All 8 films with (001) faces that contain oxygen in the table were run through the unnamed plane-wave code with r2SCAN to obtain their electron affinity, ionisation energy and band gap. The geometries used here come from an earlier relaxation with PBE.

```
crystal       crystal structure    film  electron affinity (eV)  ionisation energy (eV)  band gap (eV)
ZnSnO3(001)                C2/m  22.9 Å                    6.01                    8.02           2.01
HfO2(001)                P2_1/c  10.6 Å                    2.74                    7.48           4.74
MgGeO3(001)                C2/m   5.7 Å                    4.66                    6.92           2.26
GaInO3(001)                C2/m  17.9 Å                    5.83                    6.74           0.91
SrMgO2(001)                Pnma  17.1 Å                    2.49                    5.78           3.30
VO2(001)                 rutile   4.3 Å                    5.10                    5.34           0.24
Mg2ZnO3(001)               Immm  18.2 Å                    2.55                    4.57           2.02
YTaO4(001)                 P2_1  16.1 Å                    0.72                    3.68           2.96
```

On the whole, electron affinity and band gap move in opposite directions. Where the electron affinity is larger, the band gap is mostly smaller. Not every pair follows the tendency. The electron affinity of ZnSnO3(001) is larger than that of VO2(001) (6.01 eV versus 5.10 eV), while its band gap of 2.01 eV is larger than the 0.24 eV of VO2(001).